**Table: band gap and effective hole mass for crystals that contain oxygen**

Here I collect 6 crystals that contain oxygen together with their band gap and effective hole mass. All values come from my own GLLB-SC calculations in GPAW 26.7.0. I should add that the structures themselves were relaxed earlier with PBE, not with the method used for these values.

| crystal | structure | band gap (eV) | hole mass (mₑ) |
|---|---|---|---|
| WO3 | P6/mmm | 2.11 | 1.9 |
| Nb2O5 | C2/c | 4.81 | 4.2 |
| Ti2N2O | Cc | 2.84 | 1.6 |
| ScAlO3 | R3c | 7.96 | 1.1 |
| ZrHfO4 | Cmmm | 6.59 | 2.4 |
| TiSn3O8 | Immm | 3.92 | 2.0 |

The effective hole mass ranges from 1.1 mₑ for ScAlO3 up to 4.2 mₑ for Nb2O5. If there is a connection between band gap and effective hole mass in these crystals, the table does not show it clearly.